## Computed maximum atomic spin moment, density of states near the Fermi level and work function for films that contain cobalt

Below are 10 films that contain cobalt. The maximum atomic spin moment, density of states near the Fermi level and work function in the table come from PBE calculations run in SIESTA. These runs start from structures that had already been relaxed with PBEsol.

```
crystal          crystal structure    film  max. spin moment of an atom (μB)  DOS within 0.2 eV of the Fermi level (states/eV per atom)  work function (eV)
LaCo2P2(101)                I4/mmm  10.6 Å                               0.0                                                      0.798                4.18
TiCo2Sn(110)               Heusler   8.5 Å                               0.7                                                      0.764                3.97
Co2Pd4Si3(010)                Amm2  20.6 Å                               0.9                                                      0.607                4.61
Ta2CoMo(110)               Heusler   6.6 Å                               1.0                                                      0.980                4.30
AlCo(10-10)                   R-3m   3.9 Å                               1.4                                                      1.036                4.00
AlCo2Pt(110)                  Pmmm   4.3 Å                               1.6                                                      1.332                4.73
Co2Ni2Pt(11-20)                R3m   5.1 Å                               2.0                                                      1.333                4.23
FeCo2WP2(100)               Pmn2_1   7.2 Å                               2.1                                                      0.998                4.46
FeCo2Ni2(100)                 C2/m  14.2 Å                               2.7                                                      1.122                4.21
MnFeCo(100)                   Fmm2   6.8 Å                               3.9                                                      1.272                3.53
```

There is a tendency for the maximum atomic spin moment to be larger where the density of states near the Fermi level is higher. The trend breaks for LaCo2P2(101) and Co2Pd4Si3(010). Although LaCo2P2(101) has the higher density of states near the Fermi level of the two (0.798 states/eV per atom and 0.607 states/eV per atom), its maximum atomic spin moment is smaller, at 0.0 μB against 0.9 μB. A further exception is AlCo2Pt(110) compared with FeCo2WP2(100). Its density of states near the Fermi level is higher (1.332 states/eV per atom vs. 0.998 states/eV per atom), while its maximum atomic spin moment is smaller (1.6 μB vs. 2.1 μB). The extremes of the maximum atomic spin moment are MnFeCo(100) at 3.9 μB and LaCo2P2(101) at 0.0 μB. Split the table into the 3 crystals that contain iron and the others: the mean maximum atomic spin moment is 2.9 μB for the first group and 1.1 μB for the second.